Here we look at 12 crystals that contain aluminium. Their minimum direct gaps were calculated with WC, using GPAW 26.7.0, and are collected in the table. These calculations start from structures that had already been relaxed with PBEsol. The mean atomic mass is not a result of the calculations. It follows directly from the chemical formula.

| crystal | structure | minimum direct gap (eV) | mean atomic mass (u) |
|---|---|---|---|
| Al3GaO6 | R3 | 4.9 | 24.67 |
| AlGa2InO6 | R3 | 2.8 | 37.72 |
| Al2Ga2SnO8 | C2/m | 2.8 | 33.85 |
| AlInO3 | C2/m | 2.6 | 37.96 |
| AlCuO2 | R-3m | 2.6 | 30.63 |
| AlGa2P3 | I-4m2 | 1.7 | 43.23 |
| AlGaS3 | Cm | 1.3 | 38.58 |
| AlGaBP3 | P3m1 | 1.1 | 33.41 |
| AlGa2As3 | I-4m2 | 0.8 | 65.20 |
| AlGa3In2P6 | P3m1 | 0.8 | 54.30 |
| Al2BSb2As | Cm | 0.8 | 63.87 |
| InAlSb2 | Pmn2_1 | 0.4 | 96.33 |

- The largest minimum direct gap in the table is that of Al3GaO6, at 4.9 eV. At the other end stands InAlSb2, with 0.4 eV.
- If we order the crystals by mean atomic mass, the minimum direct gap mostly falls along the list.
- Check AlInO3 and AlGaBP3 for yourself. AlInO3 has the higher mean atomic mass (37.96 u, against 33.41 u for AlGaBP3), yet its minimum direct gap (2.6 eV) is larger than that of AlGaBP3 (1.1 eV).
- Averaged over the 5 crystals that contain oxygen, the minimum direct gap is 3.1 eV, against 1.0 eV for the remaining crystals.